# Results for crystals that contain nitrogen: bulk modulus, Debye temperature and effective hole mass

We ran PBEsol calculations in the unnamed plane-wave code for 18 crystals that contain nitrogen, and the table shows the resulting bulk modulus, Debye temperature and effective hole mass.

```
crystal	structure	bulk modulus (GPa)	elastic Debye temperature (K)	hole mass (mₑ)
Si3Ge3N8	R-3m	272.64	980	0.64
Al2GaB3N6	P3m1	251.24	966	0.70
ZnBeGe2N4	I-4	190.47	697	0.50
AlGa2N3	Cmc2_1	193.01	684	0.53
YSc2InN4	I-4m2	188.28	660	0.40
Y2AlN3	Immm	179.77	613	0.42
Mg2SiSnN4	Pc	148.31	610	1.14
YScInN3	P3m1	184.88	578	0.59
W2PN3	Cm	299.37	570	0.49
Sc3Al3Ga3In2BN12	P3	174.32	560	0.77
SrTaNO2	I4/mcm	191.10	557	0.38
Al2Ga4P3N3	C222	123.31	536	0.49
ZrZnN2	P3m1	193.87	533	0.46
Sc3Al3GaIn4BN12	P3	165.01	523	0.73
Hf3Si3N8	R3	159.26	459	1.55
Ga6P5N	P31m	95.20	449	0.26
ZnH4SeN2	P2_1	23.37	300	0.54
Th2BrN2Cl	P4mm	76.17	275	1.09
```

At the upper end of the effective hole mass range is Hf3Si3N8, with 1.55 mₑ. At the lower end is Ga6P5N, with 0.26 mₑ. If you compare bulk modulus with effective hole mass row by row, no consistent trend shows up.